Crystals that contain gallium, with calculated Young's modulus, maximum zone-centre phonon frequency without LO shift and minimum optical phonon frequency

The data cover 10 crystals that contain gallium. Their Young's modulus, maximum zone-centre phonon frequency without LO shift and minimum optical phonon frequency were computed in MACE at the MACE-MPA-0 level.

```
crystal,structure,Young's modulus (GPa),"max. phonon at Γ, no LO shift (cm⁻¹)",min. optical phonon at Γ (cm⁻¹)
BaAlGaTe4,I222,33,296.7,32.07
GaInCdS4,P222,47,308.4,53.69
Sc2GaInS6,P-6m2,57,384.5,-149.57
GaIn3As4,P-43m,60,221.3,54.33
Ga5SbP4,Imm2,100,352.7,62.57
Ga5P4N,R3m,101,528.4,53.26
ScTaGa2Ni2,Pmc2_1,126,261.8,44.23
Al5GaP3N3,P3m1,136,714.4,65.62
ScAl3Ga2N6,Cm,232,716.0,166.68
YSc2GaN4,R-3m,248,590.1,77.94
```

A higher minimum optical phonon frequency tends to go with a higher Young's modulus. The rule does not hold for every pair. GaIn3As4 and ScTaGa2Ni2 form an exception. The minimum optical phonon frequency of GaIn3As4 is 54.33 cm⁻¹, against 44.23 cm⁻¹ for ScTaGa2Ni2. The Young's modulus of GaIn3As4 is 60 GPa, which is lower than the 126 GPa of ScTaGa2Ni2.

The mean Young's modulus is 179 GPa for the 4 crystals that contain nitrogen. It is 70 GPa for the remaining crystals. The largest value of the Young's modulus is 248 GPa, for YSc2GaN4. The smallest is 33 GPa, for BaAlGaTe4. Negative entries in the phonon table denote imaginary frequencies. An imaginary frequency shows that the structure is not stable in this form.